This brief covers 12 sheets that contain tantalum. Their work function and mean nearest-neighbour distance were calculated with PBE+D3(BJ), run in VASP.

| crystal | form | work function (eV) | mean nearest-neighbour distance (Å) |
|---|---|---|---|
| TaSnS4 | single layer | 5.503 | 2.493 |
| TaWSe2S2 | single layer | 5.532 | 2.478 |
| TaSe2 | turned 180°, Se over Ta | 5.391 | 2.598 |
| TaBiSe2S2 | 2 layers | 5.529 | 2.570 |
| TaSnSe2S2 | single layer | 5.318 | 2.557 |
| TaAlTe4 | 2 layers | 4.961 | 2.754 |
| TaSnTe4 | single layer | 4.975 | 2.822 |
| TaTe2 | 4 layers | 5.002 | 2.788 |
| Ta2PdSe2S4 | 2 layers | 5.475 | 2.434 |
| TaWSe4 | 2 layers | 5.324 | 2.553 |
| TaSnSe4 | single layer | 5.265 | 2.625 |
| TaSnSeS3 | single layer | 5.362 | 2.492 |

Values of work function range from 4.961 eV for TaAlTe4 to 5.532 eV for TaWSe2S2. The mean nearest-neighbour distance and the work function broadly run in opposite directions: crystals with a larger mean nearest-neighbour distance generally have a smaller work function.

TaBiSe2S2 and TaSnSeS3 run against this: TaBiSe2S2 has the larger mean nearest-neighbour distance (2.570 Å against 2.492 Å), yet its work function is larger, 5.529 eV against 5.362 eV. Splitting the table, the 3 crystals that contain tellurium give a mean work function of 4.979 eV, and the rest give 5.411 eV.